**Calculated change in volume per atom and distance to the site's neighbours of point defects in crystals that contain silicon**

This table gives calculated values of the change in volume per atom and distance to the site's neighbours for 12 point defects in crystals that contain silicon. The calculations were carried out with CHGNet 0.3.0 in the chgnet package.

```
crystal,crystal structure,defect,change in volume (%),mean distance to neighbours (Å)
Si3C,C2/m,25% B,2.276,1.5859
Hf2SiGeO8,I-4,"Sb-doped, cell of 60 atoms",1.827,1.9172
Si2C3,R-3m,16.7% B,2.539,1.9477
MoSiC2,P6_3mc,6.25% P,3.031,2.2312
Si2GeC,Pmn2_1,12.5% P,3.704,2.2537
Si2Ge3,R3m,16.7% P,-1.567,2.4103
Si4Ge,R3m,25% Ga,0.123,2.4520
Si2Ge3Sn,P3m1,"Al-doped, cell of 48 atoms",-0.893,2.5332
SrHg2Si2,Imm2,"25% Al, −1.2% biaxial strain in the (001) plane",1.697,2.6175
ScMnSi,P-62m,16.7% As,0.688,2.7007
HfSi2,Cmcm,"Bi-doped, cell of 30 atoms",3.881,2.9200
Pt8Si7Ge,Pm,14.3% As,3.936,2.9241
```

The largest change in volume per atom in the table belongs to Pt8Si7Ge with 14.3% As (3.936 %), while Si2Ge3 with 16.7% P has the smallest (-1.567 %). For the crystals listed, the change in volume per atom and the distance to the site's neighbours appear to vary independently of each other. If the table is divided into the 4 crystals that contain carbon and the others, the mean change in volume per atom of the two groups is 2.888 % and 1.212 % respectively.